Density, shear modulus and longitudinal speed of sound across crystals of three elements

Below are calculated density, shear modulus and longitudinal speed of sound for 12 crystals of three elements. Method: PBE, program: GPAW.

```
crystal,structure,density (g/cm³),shear modulus (GPa),longitudinal speed of sound (km/s)
BaAlGa,P-6m2,4.245,24.41,4.0
Si3Ge2Sn,Imm2,4.039,46.50,5.7
K2SnF6,P-3m1,3.476,8.79,3.2
BaIrO3,cubic perovskite,9.324,59.99,5.1
ZrTaSi2,Pmmm,8.046,66.84,5.4
ZnGeAs2,I-42d,5.087,37.07,4.6
YSc2N3,P-3m1,4.891,137.37,8.7
Li6MnCl8,Fm-3m,2.275,16.47,4.7
LuY2B6,R-3m,6.544,159.48,7.6
ZrGeO4,I-4m2,4.946,55.61,7.0
Sn2TeSe,R-3m,6.127,28.46,3.7
TaNbP2,P-6m2,8.717,120.38,6.4
```

There is a rough trend. A higher longitudinal speed of sound usually comes with a higher shear modulus. Compare Si3Ge2Sn and BaIrO3: Si3Ge2Sn has a longitudinal speed of sound of 5.7 km/s and BaIrO3 one of 5.1 km/s, so Si3Ge2Sn has the higher longitudinal speed of sound. Its shear modulus is lower, though: 46.50 GPa for Si3Ge2Sn, 59.99 GPa for BaIrO3. The same thing happens with Li6MnCl8 and Sn2TeSe. With 4.7 km/s, Li6MnCl8 has the higher longitudinal speed of sound (against 3.7 km/s for Sn2TeSe), but its shear modulus is lower: 16.47 GPa against 28.46 GPa. LuY2B6 has the highest shear modulus in the table at 159.48 GPa, and K2SnF6 the lowest at 8.79 GPa. For the 3 crystals that contain tin, the shear modulus averages 27.92 GPa. The others average 75.29 GPa.